Calculated longitudinal speed of sound and shear modulus of crystals of space group P2/m

This table lists 10 crystals of space group P2/m together with their longitudinal speed of sound and shear modulus, each computed with SevenNet-l3i5 as implemented in SevenNet.

| crystal | longitudinal speed of sound (km/s) | shear modulus (GPa) |
|---|---|---|
| Rb2Cd8AsP5 | 3.2 | 16 |
| TiNbMo2 | 5.1 | 29 |
| LuYF6 | 5.2 | 43 |
| NiMo | 5.6 | 45 |
| ScGaSnO5 | 6.6 | 61 |
| Co2NiCu | 5.8 | 78 |
| YSc2AlN4 | 8.5 | 101 |
| Cr2FeCoMo2B4 | 7.5 | 119 |
| YSc2N3 | 8.4 | 121 |
| Mn2CoNi | 7.0 | 134 |

On the whole, the data show a positive tendency, with a higher longitudinal speed of sound mostly found alongside a higher shear modulus. Mn2CoNi and YSc2AlN4 run counter to this tendency. The shear modulus of Mn2CoNi (134 GPa) exceeds that of YSc2AlN4 (101 GPa), whereas the longitudinal speed of sound of Mn2CoNi (7.0 km/s) is lower than that of YSc2AlN4 (8.5 km/s).

The mean shear modulus is 110 GPa for the 3 crystals that contain cobalt and 59 GPa for all others. Across the table, the shear modulus spans from 16 GPa in Rb2Cd8AsP5 up to 134 GPa in Mn2CoNi.